Surface energy, mean nearest-neighbour distance, band gap and ionisation energy of films with (11-20) faces that contain sulfur

All values in this table were calculated with r2SCAN+D3(BJ), using the unnamed plane-wave code. It covers the surface energy, mean nearest-neighbour distance, band gap and ionisation energy of 6 films with (11-20) faces that contain sulfur.

<table>
<tr><th>crystal</th><th>crystal structure</th><th>film</th><th>surface energy (J/m²)</th><th>mean nearest-neighbour distance (Å)</th><th>band gap (eV)</th><th>ionisation energy (eV)</th></tr>
<tr><td>GaInS3(11-20)</td><td>R3c</td><td>6.4 Å</td><td>0.54</td><td>2.3157</td><td>1.655</td><td>6.516</td></tr>
<tr><td>Zn2SeS(11-20)</td><td>P3m1</td><td>5.8 Å</td><td>0.59</td><td>2.3040</td><td>3.049</td><td>6.300</td></tr>
<tr><td>ZnCdSeS(11-20)</td><td>R3m</td><td>12.0 Å</td><td>0.42</td><td>2.3962</td><td>1.919</td><td>5.909</td></tr>
<tr><td>LiCuS(11-20)</td><td>P6_3/mmc</td><td>9.7 Å</td><td>0.89</td><td>2.2863</td><td>2.588</td><td>5.682</td></tr>
<tr><td>KYS2(11-20)</td><td>R-3m</td><td>4.1 Å</td><td>0.71</td><td>2.7330</td><td>3.559</td><td>5.559</td></tr>
<tr><td>Ca2SF2(11-20)</td><td>P-3m1</td><td>9.7 Å</td><td>0.95</td><td>2.3774</td><td>3.571</td><td>4.771</td></tr>
</table>

As a rule, where the ionisation energy was higher, the band gap was smaller. The trend did not hold for Zn2SeS(11-20) compared with ZnCdSeS(11-20). Although Zn2SeS(11-20) had the higher ionisation energy (6.300 eV versus 5.909 eV), its band gap (3.049 eV) was larger than that of ZnCdSeS(11-20) (1.919 eV). The upper end of the band gap range was 3.571 eV, for Ca2SF2(11-20). The lower end was 1.655 eV, for GaInS3(11-20).